### Densities of states near the Fermi level calculated for crystals of space group Amm2

For 8 crystals of space group Amm2, the densities of states near the Fermi level were computed at the PBE level with CP2K 2026.2. The results are collected in the table. All crystal structures had first been relaxed with PBEsol before the values were calculated. No calculation is required for the mean atomic mass, which is determined by the formula.

| crystal | mean atomic mass (u) | DOS within 0.2 eV of the Fermi level (states/eV per atom) |
|---|---|---|
| RuPbSO3 | 65 | 0.587 |
| HfTi3CN | 58 | 0.566 |
| RuPbSeO3 | 73 | 0.552 |
| RuPbTeO3 | 81 | 0.481 |
| ZrPtSi4 | 66 | 0.465 |
| Ag5AuSn2 | 122 | 0.264 |
| Nb2WCN2 | 68 | 0.176 |
| Ta2NbP3 | 91 | 0.163 |

The density of states near the Fermi level is mostly lower where the mean atomic mass is higher. An exception is formed by RuPbSeO3 and ZrPtSi4: the mean atomic mass of RuPbSeO3 (73 u) is higher than that of ZrPtSi4 (66 u), yet its density of states near the Fermi level (0.552 states/eV per atom) is higher than that of ZrPtSi4 (0.465 states/eV per atom). The highest density of states near the Fermi level in the table is found for RuPbSO3 (0.587 states/eV per atom), the lowest for Ta2NbP3 (0.163 states/eV per atom).